## Crystals of two elements: elastic constant C44, bulk modulus and mean nearest-neighbour distance

Here we turn to 8 crystals of two elements, whose elastic constant C44, bulk modulus and mean nearest-neighbour distance were calculated with PET-OMat-S. All calculations were made in UPET 0.3.1, and the table below sets out the results.

```
crystal  structure  C44 (GPa)  bulk modulus (GPa)  mean nearest-neighbour distance (Å)
La2Ge     P6_3/mmc      27.84                  50                                3.204
BiSe     rock salt       1.25                  74                                3.072
TiRe2     P6_3/mmc      32.57                 259                                2.695
Ge7Pb         P3m1      24.59                  48                                2.537
Zn8Co5       I-43m      46.88                 123                                2.502
Al2Co        P-3m1      47.53                 116                                2.459
LuH2      fluorite      80.74                  88                                2.171
VN         WC type     223.47                 348                                2.063
```

- The bulk modulus spans a range from 48 GPa for Ge7Pb up to 348 GPa for VN.
- On the whole, the bulk modulus is higher where the elastic constant C44 is higher. This is a tendency, not a strict law.
- Compare LuH2 with TiRe2. The elastic constant C44 is 80.74 GPa for LuH2 and 32.57 GPa for TiRe2, so that of LuH2 is higher. Even so, the bulk modulus of LuH2, 88 GPa, is lower than that of TiRe2, 259 GPa.